On the formation energy, volume per atom and lattice parameter b of crystals of space group Fmm2 that contain platinum

The 6 crystals of space group Fmm2 that contain platinum in the following table are characterised by their formation energy, volume per atom and lattice parameter b, each value being the result of a calculation with PBEsol in the unnamed plane-wave code.

| crystal | formation energy (eV/atom) | volume per atom (Å³) | b (Å) |
|---|---|---|---|
| Cs2PtI3F3 | -1.5321 | 32.524 | 11.2765 |
| Cs2PtBr3F3 | -1.6543 | 28.396 | 10.5215 |
| Cs2PtCl3F3 | -1.7505 | 25.624 | 10.2031 |
| Cs2PtH3F3 | -1.3430 | 18.839 | 9.1420 |
| Li2Cd2Pd3Pt9 | -0.2657 | 14.840 | 7.8447 |
| VPdPt | -0.4580 | 14.008 | 7.5448 |

The formation energies range from -1.7505 eV/atom for Cs2PtCl3F3 up to -0.2657 eV/atom for Li2Cd2Pd3Pt9. The lattice parameter b and the formation energy tend to run in opposite directions: where the lattice parameter b is larger, the formation energy is mostly lower. Compare Cs2PtI3F3 and Cs2PtCl3F3. Although the lattice parameter b of Cs2PtI3F3 is larger (11.2765 Å against 10.2031 Å), its formation energy (-1.5321 eV/atom) is higher than the -1.7505 eV/atom of Cs2PtCl3F3. The series Cs2PtCl3F3 -1.7505 eV/atom, Cs2PtBr3F3 -1.6543 eV/atom, Cs2PtI3F3 -1.5321 eV/atom differs only in one element, taken from successively lower rows of the same group, and the formation energy grows at every step.